**Mean nearest-neighbour distance and surface energy across films with (11-20) faces**

This covers 10 films with (11-20) faces. For each one the table gives mean nearest-neighbour distance and surface energy, calculated with PET-OMAD-S in UPET 0.3.1.

```
crystal            crystal structure    film  mean nearest-neighbour distance (Å)  surface energy (J/m²)
ZnHgTeSe(11-20)                  R3m   6.6 Å                                 2.53                  0.175
MgZn3HgS5(11-20)                 R3m   3.9 Å                                 2.27                  0.340
InBSbN(11-20)                   P3m1   5.4 Å                                 1.81                  0.514
YSc(11-20)                   WC type  13.8 Å                                 3.25                  1.065
ScGaO3(11-20)                    R3c   5.2 Å                                 1.93                  1.290
Al4AuPd(11-20)                  R-3m   6.4 Å                                 2.52                  1.332
TiAl4(11-20)                    R-3m   8.8 Å                                 2.75                  1.376
TiTaAl2Ru4(11-20)               R-3m   4.3 Å                                 2.50                  2.598
TiMoC(11-20)                    P3m1   6.0 Å                                 2.03                  3.344
Ta2C(11-20)                CdI2 type   4.6 Å                                 2.10                  3.492
```

I looked for a relation between surface energy and mean nearest-neighbour distance. In this table there isn't a clear one. The mean nearest-neighbour distance ranges from 1.81 Å for InBSbN(11-20) to 3.25 Å for YSc(11-20).